**Calculated elastic constant C33, effective electron mass, elastic constant C44 and elastic constant C13 of crystals of space group P4/mmm that contain chlorine**

Below are the elastic constant C33, effective electron mass, elastic constant C44 and elastic constant C13 of 8 crystals of space group P4/mmm that contain chlorine. These were computed, not measured. We used PBEsol as run in GPAW.

```
crystal     C33 (GPa)  electron mass (mₑ)  C44 (GPa)  C13 (GPa)
Cs2NaLaCl6       55.4               2.673       6.59          8
LiAgCl2          72.0               0.293      10.84         35
NaLiCl2          63.4               0.421      15.85         15
KAgCl2           69.3               0.309       6.99         16
RbAgCl2          64.0               0.319       5.73         12
CsCuICl          85.3               0.307       2.80          6
NaAgCl2          72.2               0.294       9.66         27
Rb4HCl3          36.6               0.500       5.34          5
```

The highest elastic constant C13 belonged to LiAgCl2. It came to 35 GPa. The lowest belonged to Rb4HCl3, at 5 GPa. Elastic constant C13 and elastic constant C44 tended to rise together. A higher elastic constant C13 usually came with a higher elastic constant C44. The tendency failed for NaAgCl2 and NaLiCl2. NaAgCl2 had a higher elastic constant C13 (27 GPa against 15 GPa). But its elastic constant C44 of 9.66 GPa was lower than the 15.85 GPa of NaLiCl2. The mean elastic constant C13 was 22 GPa for the 4 crystals that contain silver. It was 8 GPa for all other crystals. We followed one group downward: LiAgCl2 35 GPa, NaAgCl2 27 GPa, KAgCl2 16 GPa, RbAgCl2 12 GPa. The elastic constant C13 dropped at each step.